Point defects in crystals that contain magnesium compared by distance to the site's neighbours, maximum gap near the Fermi level and change in volume per atom

The following table collects calculated distance to the site's neighbours, maximum gap near the Fermi level and change in volume per atom for 11 point defects in crystals that contain magnesium. We obtain them with LDA in VASP 6.6.1.

| crystal | crystal structure | defect | mean distance to neighbours (Å) | max. gap near the Fermi level (eV) | change in volume (%) |
|---|---|---|---|---|---|
| Mg2TeS | P3m1 | 25% Br | 2.7147 | 1.1 | -1.95 |
| MgZn2CdO4 | Pm | Ga-doped, cell of 32 atoms | 1.8703 | 0.8 | -1.59 |
| Mg3ZnO4 | R-3m | 16.7% Al | 1.9574 | 2.9 | 0.88 |
| Mg3P2 | Ia-3 | Ge-doped, cell of 40 atoms | 2.6256 | 0.9 | 0.88 |
| MgZnSi2O6 | R3 | Ge-doped, cell of 40 atoms | 1.8844 | 4.5 | 1.26 |
| MgS | rock salt | As-doped, cell of 32 atoms | 2.6214 | 2.1 | 1.29 |
| MgZnSe2 | R3m | Br-doped, cell of 28 atoms | 2.7153 | 1.5 | 2.29 |
| MgZn4S5 | R3m | 5% I | 2.8680 | 1.6 | 2.51 |
| MgZn2S3 | P3m1 | Sn-doped, +1% biaxial strain in the (0001) plane, cell of 24 atoms | 2.7016 | 1.0 | 3.20 |
| MgZn3O4 | P3m1 | Y-doped, cell of 32 atoms | 2.1018 | 1.0 | 3.57 |
| MgScGaO4 | R3m | Pb-doped, cell of 28 atoms | 2.1544 | 1.6 | 4.98 |

Of all entries, Ge-doped MgZnSi2O6 has the largest maximum gap near the Fermi level, at 4.5 eV, and Ga-doped MgZn2CdO4 the smallest maximum gap near the Fermi level, at 0.8 eV. The data give no clear link between the change in volume per atom and the maximum gap near the Fermi level.